### Computed values of net spin moment per atom, elastic constant C12 and elastic constant C44 for crystals of two elements

The following values of net spin moment per atom, elastic constant C12 and elastic constant C44 were obtained from r2SCAN+rVV10 calculations in the unnamed code for 8 crystals of two elements. The mean atomic masses are obtained from the formulas, not from the calculations.

| crystal | structure | net moment per atom (μB) | C12 (GPa) | mean atomic mass (u) | C44 (GPa) |
|---|---|---|---|---|---|
| FeIr3 | Cu3Au type | 0.901 | 249.80 | 158.13 | 221.97 |
| FeCo | CsCl type | 2.400 | 149.63 | 57.39 | 151.71 |
| FeCo3 | Cu3Au type | 2.033 | 191.50 | 58.16 | 141.36 |
| NiCl2 | R-3m | 0.667 | 29.72 | 43.20 | 7.10 |
| Co3W | Cu3Au type | 0.255 | 227.96 | 90.16 | 218.26 |
| CoCl2 | R-3m | 1.000 | 30.24 | 43.28 | 6.86 |
| TiCo | CsCl type | 0.446 | 105.39 | 53.40 | 92.70 |
| MnAl | P4/mmm | 1.317 | 17.74 | 40.96 | 130.34 |

The order of the crystals by elastic constant C12 coincides with their order by mean atomic mass in every case. Averaged over the 3 crystals that contain iron, the elastic constant C12 is 196.98 GPa. For the remaining crystals the mean is 82.21 GPa. The elastic constant C12 is highest for FeIr3, at 249.80 GPa, and lowest for MnAl, at 17.74 GPa.